### Calculated minimum direct gaps of crystals of space group R3m that contain selenium

We calculate the minimum direct gaps of 8 crystals of space group R3m that contain selenium with r2SCAN+D4, using VASP, and collect the results in the table below. The crystal structures used here are relaxed beforehand with r2SCAN+D3(BJ). The mean atomic mass needs no calculation, since the formula fixes it.

```
crystal    mean atomic mass (u)  minimum direct gap (eV)
Bi4Te3Se3                 145.6                     0.46
BiSbTeSe2                 123.3                     0.79
Sb2Te2Se                  115.5                     0.53
GaInTeSe                   97.8                     0.43
Sb2TeSeS                   96.4                     0.79
InSbSe3                    94.7                     0.78
Ga2TeSe                    86.5                     0.85
GaSe                       74.3                     1.44
```

As a rule, where the mean atomic mass is higher, the minimum direct gap is smaller. The tendency does not hold for BiSbTeSe2 and GaInTeSe. With 123.3 u against 97.8 u, BiSbTeSe2 has the higher mean atomic mass, yet its minimum direct gap (0.79 eV) is larger than that of GaInTeSe (0.43 eV).